9 crystals that contain cadmium, band gap, density of states near the Fermi level and Poisson's ratio. All values calculated with PBE in the unnamed plane-wave code. PBE usually gives band gaps below measured values.

\begin{tabular}{lrrrr}
\hline
crystal & structure & band gap (eV) & DOS within 0.2 eV of the Fermi level (states/eV per atom) & Poisson's ratio \\
\hline
Li2CdPt & F-43m & 0.00 & 0.314 & 0.4164 \\
CdCu3SeS3 & Amm2 & 0.00 & 0.804 & 0.4007 \\
Na2CdGe & F-43m & 0.00 & 0.122 & 0.3002 \\
CdTe & rock salt & 0.00 & 0.436 & 0.3229 \\
MnCdTe2 & P4/mmm & 0.00 & 0.297 & 0.2948 \\
Cd2SnSe3 & P-3m1 & 0.00 & 0.093 & 0.3088 \\
InCd3 & Cu3Au type & 0.00 & 0.365 & 0.4441 \\
CaLa2CdAg4 & P4/mmm & 0.00 & 0.802 & 0.3818 \\
Ti2CdPb & Pmmm & 0.00 & 0.863 & 0.2908 \\
\hline
\end{tabular}

No clear connection between Poisson's ratio and density of states near the Fermi level is apparent here. The highest Poisson's ratio belongs to InCd3, at 0.4441. The lowest belongs to Ti2CdPb, at 0.2908.